### Crystals of space group R3m that contain phosphorus compared by maximum zone-centre phonon frequency without LO shift and volume per atom

The table lists the maximum zone-centre phonon frequency without LO shift and volume per atom of 10 crystals of space group R3m that contain phosphorus, all calculated with PET-OMat-S+D3(BJ) in UPET 0.3.1.

| crystal | max. phonon at Γ, no LO shift (cm⁻¹) | volume per atom (Å³) |
|---|---|---|
| GaBP2 | 724 | 15.6 |
| Al2Ga2BP5 | 711 | 18.4 |
| Al5As2P3 | 463 | 21.2 |
| Ga4In3P7 | 377 | 22.5 |
| Ga4As3P | 356 | 22.2 |
| Zn2PBr | 352 | 23.3 |
| Rb4CdAsP | 323 | 40.7 |
| Cd2PI | 305 | 31.2 |
| In2AsP | 302 | 27.0 |
| BiPTe2Se | 292 | 27.2 |

- At 724 cm⁻¹, the maximum zone-centre phonon frequency without LO shift of GaBP2 is the highest in the table. At the other end stands BiPTe2Se, whose maximum zone-centre phonon frequency without LO shift of 292 cm⁻¹ is the lowest.
- Crystals with a higher maximum zone-centre phonon frequency without LO shift tend to have a smaller volume per atom.
- One exception is Rb4CdAsP, which has a higher maximum zone-centre phonon frequency without LO shift than In2AsP (323 cm⁻¹ against 302 cm⁻¹) but a larger volume per atom (40.7 Å³ against 27.0 Å³).
- Averaged over the 4 crystals that contain gallium, the maximum zone-centre phonon frequency without LO shift comes to 542 cm⁻¹. For the remaining crystals the mean is 340 cm⁻¹.